Minimum direct gaps of crystals of three elements from calculation

The table below collects the calculated minimum direct gaps of 9 crystals of three elements, obtained with PBEsol in Quantum ESPRESSO. Mean atomic masses are taken from the formula rather than from the calculations.

\begin{tabular}{lrr}
\hline
crystal & mean atomic mass (u) & minimum direct gap (eV) \\
\hline
BaTeO4 (F-43m) & 54.82 & 2.132 \\
Cd4Te3Se (R3m) & 113.93 & 0.287 \\
CaCu2O2 (I4\_1/amd) & 39.83 & 1.295 \\
Ga3InN4 (P-43m) & 47.50 & 0.983 \\
RbInTe2 (I4/mcm) & 113.87 & 1.277 \\
SnSiO4 (P-6m2) & 35.13 & 2.785 \\
AlBiO3 (R-3c) & 56.79 & 2.661 \\
ZrGe3O8 (Pm) & 36.43 & 3.407 \\
Na3Li2F5 (R-3m) & 17.78 & 6.796 \\
\hline
\end{tabular}

In general, a larger minimum direct gap goes with a lower mean atomic mass, though not in every case. For AlBiO3, the minimum direct gap of 2.661 eV exceeds the 1.295 eV of CaCu2O2, yet its mean atomic mass is higher, 56.79 u against 39.83 u, contrary to the trend. Although CaCu2O2 and RbInTe2 are almost alike in minimum direct gap, at 1.295 eV and 1.277 eV, their mean atomic masses of 39.83 u and 113.87 u are clearly apart.